Below are elastic constant C11 and Debye temperature of 17 crystals of space group P3m1. All values were calculated with Stillinger-Weber in LAMMPS.

```
crystal       C11 (GPa)  elastic Debye temperature (K)
Cd3Hg3Te4Se2      73.50                         174.24
CdHgTeSe          74.38                         180.99
Zn2CdHg3Te6       74.85                         164.39
Hg4TeSeS2         76.49                         165.41
Zn3HgTe4          78.76                         184.26
Hg6Se5S           81.89                         171.27
ZnCd3Te2Se2       83.51                         220.66
Cd2HgSe3          91.36                         220.20
Zn2CdHg3Se6       96.35                         203.14
Cd3Hg3SeS5       106.20                         245.80
ZnCdSe2          112.25                         263.88
Cd4SeS3          112.66                         309.01
Zn3Hg3Se2S4      114.23                         242.08
Zn3Cd3Se5S       114.71                         279.52
Zn2HgS3          127.53                         266.61
ZnCd2S3          133.48                         342.13
Zn6TeSe4S        139.52                         296.38
```

The Debye temperature is highest for ZnCd2S3, at 342.13 K, and lowest for Zn2CdHg3Te6, at 164.39 K. A higher Debye temperature is mostly found in crystals whose elastic constant C11 is higher. Compare Zn2HgS3 and Cd4SeS3: the elastic constant C11 is higher for Zn2HgS3 (127.53 GPa, against 112.66 GPa), but the Debye temperature is lower (266.61 K, against 309.01 K).